Table of elastic constant C33, volume per atom, elastic constant C12 and Young's modulus for crystals of space group P-3m1

Calculated values of elastic constant C33, volume per atom, elastic constant C12 and Young's modulus are given for 13 crystals of space group P-3m1. All calculations were carried out in the unnamed plane-wave code at the HSE06 level.

```
crystal  C33 (GPa)  volume per atom (Å³)  C12 (GPa)  Young's modulus (GPa)
Y3Mg2Zn        112                  26.1      26.38                  79.96
Y3Mg2Al        127                  25.9      27.80                  87.10
Y3Mg2Sn        124                  26.6      29.55                  81.47
TiAlWC         342                  13.3      64.16                 327.24
Al3Co2         313                  13.2     107.92                 213.46
ZrTiC2         491                  11.5     129.21                 440.41
Zr2VC3         528                  11.4     138.12                 465.43
ZrTaC2         555                  11.9     142.31                 524.03
Y2O3           185                  13.4     149.06                 134.49
Ta2VC3         602                  10.3     166.96                 575.25
Nb2VC3         572                  10.3     170.35                 543.43
TaMo3N4        825                  10.0     235.86                 613.08
WMo3N4         849                   9.8     248.65                 621.31
```

When the crystals are compared in pairs, the one with the higher Young's modulus usually has the smaller volume per atom. A counterexample is Y3Mg2Sn, whose Young's modulus (81.47 GPa) is higher than that of Y3Mg2Zn (79.96 GPa) but whose volume per atom (26.6 Å³) is larger than the value for Y3Mg2Zn (26.1 Å³).